### Survey of elastic constant C12, elastic constant C11 and maximum zone-centre phonon frequency without LO shift across crystals of two elements

The table below gives the elastic constant C12, elastic constant C11 and maximum zone-centre phonon frequency without LO shift of 11 crystals of two elements, calculated with PET-MAD-S 1.6 in UPET 0.3.1.

\begin{tabular}{lrrrr}
\hline
crystal & structure & C12 (GPa) & C11 (GPa) & max. phonon at Γ, no LO shift (cm⁻¹) \\
\hline
Hf2Rh & I4/mcm & 131.80 & 185 & 221.74 \\
AlRu & P2\_13 & 130.20 & 298 & 398.55 \\
TiMo2 & I4/mmm & 95.72 & 296 & 261.60 \\
Ag3Pt & I4/mmm & 94.75 & 143 & 176.19 \\
Zr7Nb2 & P-6m2 & 83.27 & 173 & 197.46 \\
Au2S & Pn-3m & 67.43 & 73 & 367.61 \\
Al2In & CdI2 type & 60.22 & 85 & 298.90 \\
MoSi2 & P6\_222 & 58.53 & 349 & 402.21 \\
AlAs & wurtzite & 46.61 & 129 & 367.36 \\
Na2O & Pn-3m & 35.18 & 28 & 445.13 \\
Li5As & R32 & 27.40 & 21 & 414.97 \\
\hline
\end{tabular}

- On balance, a higher elastic constant C12 goes with a lower maximum zone-centre phonon frequency without LO shift in this set.
- AlRu and Zr7Nb2 illustrate an exception: the elastic constant C12 of AlRu (130.20 GPa) is higher than that of Zr7Nb2 (83.27 GPa), but the maximum zone-centre phonon frequency without LO shift of AlRu (398.55 cm⁻¹) is higher than that of Zr7Nb2 (197.46 cm⁻¹).
- The highest maximum zone-centre phonon frequency without LO shift in the table belongs to Na2O (445.13 cm⁻¹). The lowest maximum zone-centre phonon frequency without LO shift belongs to Ag3Pt (176.19 cm⁻¹).
- A near match in elastic constant C12, 131.80 GPa for Hf2Rh and 130.20 GPa for AlRu, does not carry over to the maximum zone-centre phonon frequency without LO shift, which is 221.74 cm⁻¹ and 398.55 cm⁻¹ respectively.